## Calculated formation energy, minimum optical phonon frequency and maximum zone-centre phonon frequency without LO shift of crystals of space group Amm2 that contain tungsten

Using UPET with PET-MAD-S 1.6, we calculated the formation energy, minimum optical phonon frequency and maximum zone-centre phonon frequency without LO shift of 10 crystals of space group Amm2 that contain tungsten. The results are tabulated here.

```
crystal    formation energy (eV/atom)  min. optical phonon at Γ (cm⁻¹)  max. phonon at Γ, no LO shift (cm⁻¹)
TiVWN3                        −1.2159                              183                                631.07
V2W5N7                        −0.5507                               45                                607.90
ZrTi2WSi8                     −0.4206                              111                                459.35
W3Mo3B2P2                     −0.2288                               96                                641.49
Nb2PtW                        −0.2117                              −67                                222.26
W2Si3Ge                       −0.1792                              154                                416.18
WMoSi2Ge2                     −0.1542                              155                                363.82
PtRu2W                        −0.1002                              101                                206.02
Ti3Cu5IrW                     −0.0762                              −91                                279.16
AgRu5WMo                       0.1473                               92                                248.72
```

With 0.1473 eV/atom, the formation energy of AgRu5WMo is the highest in the set. At the other end, TiVWN3 has −1.2159 eV/atom. Where the maximum zone-centre phonon frequency without LO shift is higher, the formation energy is usually lower.

For W3Mo3B2P2 and V2W5N7, the trend is reversed: 641.49 cm⁻¹ against 607.90 cm⁻¹ in maximum zone-centre phonon frequency without LO shift, but −0.2288 eV/atom against −0.5507 eV/atom in formation energy, so the formation energy of W3Mo3B2P2 is higher. A further exception is WMoSi2Ge2: its maximum zone-centre phonon frequency without LO shift of 363.82 cm⁻¹ is higher than the 222.26 cm⁻¹ of Nb2PtW, yet its formation energy of −0.1542 eV/atom is higher than that of Nb2PtW (−0.2117 eV/atom). TiVWN3 and W3Mo3B2P2 have nearly equal maximum zone-centre phonon frequencies without LO shift (631.07 cm⁻¹ and 641.49 cm⁻¹) but clearly different formation energies (−1.2159 eV/atom and −0.2288 eV/atom). As is customary, the phonon frequencies reported here use negative values for imaginary modes. A structure with such modes is not stable in the given form. Some of these crystals exist only on paper, and calculations of this type cannot tell whether all of them can be made.